Calculated band gap and formation energy of crystals of space group Imm2 that contain oxygen

The table below gives the band gap and formation energy for 10 crystals of space group Imm2 that contain oxygen. All values were obtained from PBEsol calculations carried out in GPAW.

```
crystal     band gap (eV)  formation energy (eV/atom)
BaSrCuO3             0.00                     −2.0451
Ti3SnO4              0.00                     −2.1914
HfSiGePbO8           0.77                     −2.0879
ZrHfSiGeO8           1.44                     −2.7444
Ti2SiSnO8            1.61                     −2.5876
Mg2CdWO6             1.78                     −2.0161
HfTiSi2O8            1.86                     −2.8828
Zr2SiSnO8            2.48                     −2.7439
Hf2SiSnO8            2.52                     −2.7595
LaLuAl2O6            4.36                     −3.3267
```

Each step down the group in the series Ti2SiSnO8 1.61 eV, Zr2SiSnO8 2.48 eV, Hf2SiSnO8 2.52 eV is accompanied by an increase in the band gap. In general, the formation energy decreases as the band gap increases, so that a larger band gap mostly goes with a lower formation energy. For Mg2CdWO6 and Ti3SnO4 the trend is reversed: Mg2CdWO6 has the larger band gap of the two (1.78 eV against 0.00 eV), while its formation energy is higher (−2.0161 eV/atom against −2.1914 eV/atom).